## Crystals of the CdI2 type that contain cobalt: density, lattice parameter a, elastic constant C11 and maximum zone-centre phonon frequency without LO shift

The table below gives the density, lattice parameter a, elastic constant C11 and maximum zone-centre phonon frequency without LO shift of 7 crystals of the CdI2 type that contain cobalt. I calculated all values with MACE-MPA-0 in MACE.

| crystal | density (g/cm³) | a (Å) | C11 (GPa) | max. phonon at Γ, no LO shift (cm⁻¹) |
|---|---|---|---|---|
| Co2Ni | 8.93 | 2.490 | 369 | 236.9 |
| CoNi2 | 8.90 | 2.493 | 371 | 246.1 |
| Co2Cu | 8.89 | 2.503 | 324 | 246.5 |
| CoCu2 | 8.91 | 2.518 | 271 | 213.7 |
| Co2Rh | 9.88 | 2.619 | 412 | 247.2 |
| Co2Ir | 13.79 | 2.636 | 492 | 236.0 |
| Al2Co | 4.62 | 2.802 | 160 | 300.1 |

Of the crystals in the table, Co2Ir has the highest density (13.79 g/cm³) and Al2Co the lowest (4.62 g/cm³). The table shows a general trend of higher densities in crystals with higher elastic constants C11. Compared with Co2Ni, CoNi2 has a higher elastic constant C11, 371 GPa against 369 GPa. Its density, however, is lower: 8.90 g/cm³ for CoNi2 and 8.93 g/cm³ for Co2Ni.